Values of distance to the site's neighbours, maximum atomic spin moment, density of states near the Fermi level and change in volume per atom for 16 point defects in crystals that contain palladium. They were calculated in VASP 6.6.1 with PBEsol.

| crystal | crystal structure | defect | mean distance to neighbours (Å) | max. spin moment of an atom (μB) | DOS within 0.4 eV of the Fermi level (states/eV per atom) | change in volume (%) |
|---|---|---|---|---|---|---|
| AlFeCu3Pd3 | P-4m2 | 8.33% Ga | 2.6483 | 3.072 | 0.632 | 0.85 |
| Fe3Co2Pd | P4/mmm | 8.33% Pt | 2.6831 | 2.845 | 0.872 | 1.42 |
| Fe3Pd3Pt2 | P-4m2 | 25% Zn | 2.6908 | 2.961 | 0.878 | -0.83 |
| Fe6CoNi2Pd | P4mm | 16.7% Ga | 2.6903 | 2.716 | 0.890 | 0.67 |
| Co2Pd | CdI2 type | 25% Ga, −1% biaxial strain in the (0001) plane | 2.5646 | 1.750 | 0.943 | 0.99 |
| FePd | R-3m | Mn-doped, cell of 32 atoms | 2.6890 | 3.519 | 0.950 | 0.50 |
| Co5Pd | R32 | Fe-doped, cell of 24 atoms | 2.5164 | 2.562 | 0.957 | 0.42 |
| FeCoNiPd | Pmmm | 25% Ag | 2.6362 | 2.884 | 0.967 | 2.96 |
| Co3Pd | P-6m2 | 11.1% Pt | 2.5949 | 1.737 | 0.988 | 0.27 |
| CoPd | P3m1 | 6.25% Fe | 2.6274 | 2.927 | 1.019 | 0.18 |
| Fe6Co3Ni2Pd | Cmmm | 16.7% Ru | 2.5080 | 2.590 | 1.133 | 0.74 |
| CoNiPd2 | Pmm2 | 25% Fe | 2.6016 | 2.982 | 1.144 | 0.48 |
| CoNiPd | P3m1 | 25% Ag | 2.6336 | 1.831 | 1.187 | 4.21 |
| NiPd | R-3m | 6.25% Co | 2.6102 | 2.003 | 1.441 | 0.05 |
| Ni2Pd | CdI2 type | 11.1% Co | 2.5546 | 1.919 | 1.450 | -1.32 |
| NdPd2Si2 | I4/mmm | 25% Zn, +1.6% biaxial strain in the (001) plane | 2.4953 | 3.007 | 1.474 | 0.24 |

Distance to the site's neighbours ranges from 2.4953 Å for NdPd2Si2 with 25% Zn to 2.6908 Å for Fe3Pd3Pt2 with 25% Zn. Distance to the site's neighbours and density of states near the Fermi level tend to move in opposite directions. Where the distance to the site's neighbours is larger, the density of states near the Fermi level is mostly lower. CoNiPd with 25% Ag goes against this: its distance to the site's neighbours is larger than that of Fe-doped Co5Pd (2.6336 Å against 2.5164 Å), yet its density of states near the Fermi level is higher (1.187 states/eV per atom against 0.957 states/eV per atom). CoPd with 6.25% Fe and Co2Pd with 25% Ga also break the trend. CoPd with 6.25% Fe has the larger distance to the site's neighbours (2.6274 Å against 2.5646 Å), but its density of states near the Fermi level of 1.019 states/eV per atom is higher than the 0.943 states/eV per atom of Co2Pd with 25% Ga.